### Density of states near the Fermi level, distance to the site's neighbours and change in volume per atom in point defects in crystals that contain molybdenum

The density of states near the Fermi level, distance to the site's neighbours and change in volume per atom of 12 point defects in crystals that contain molybdenum were calculated with rSCAN, using VASP, and are collected in the table.

| crystal | crystal structure | defect | DOS within 0.4 eV of the Fermi level (states/eV per atom) | mean distance to neighbours (Å) | change in volume (%) |
|---|---|---|---|---|---|
| Pt2WMo | Pmm2 | 25% Au | 0.61 | 2.80 | 1.62 |
| MoN | P6_3/mmc | 25% O | 0.55 | 2.29 | 1.45 |
| WMo2 | CdI2 type | 16.7% Nb, +1.2% biaxial strain in the (0001) plane | 0.51 | 2.76 | 0.47 |
| Zr3MoN4 | P-6m2 | Hf-doped, cell of 32 atoms | 0.50 | 2.24 | -0.28 |
| TaMoC2 | P-6m2 | 25% Nb | 0.48 | 2.27 | 0.03 |
| RuMo7N8 | P-3m1 | 14.3% Nb | 0.46 | 2.28 | 1.23 |
| NbMoSi2Ge2 | Pm | 25% In | 0.46 | 2.90 | 4.06 |
| WMo | Cmmm | 25% Nb | 0.46 | 2.75 | 1.67 |
| MoAs2 | C2/m | 25% Ta | 0.41 | 2.83 | 1.82 |
| Mo4SiGe7 | Pm | 14.3% Al | 0.27 | 2.61 | 0.03 |
| TiMoN2 | P-6m2 | 25% Nb | 0.24 | 2.20 | 1.42 |
| W3Mo2Si6Ge4 | I4mm | 25% As | 0.22 | 2.74 | 0.69 |

In this set, distance to the site's neighbours and density of states near the Fermi level do not appear to be related in any clear way. Separating the 3 crystals that contain germanium from the others gives mean density of states near the Fermi level values of 0.32 states/eV per atom and 0.47 states/eV per atom, respectively. Pt2WMo with 25% Au has the highest density of states near the Fermi level in the table (0.61 states/eV per atom), and W3Mo2Si6Ge4 with 25% As the lowest density of states near the Fermi level (0.22 states/eV per atom). With almost equal distance to the site's neighbours, 2.75 Å for WMo with 25% Nb and 2.74 Å for W3Mo2Si6Ge4 with 25% As, the two crystals still differ markedly in density of states near the Fermi level, at 0.46 states/eV per atom and 0.22 states/eV per atom.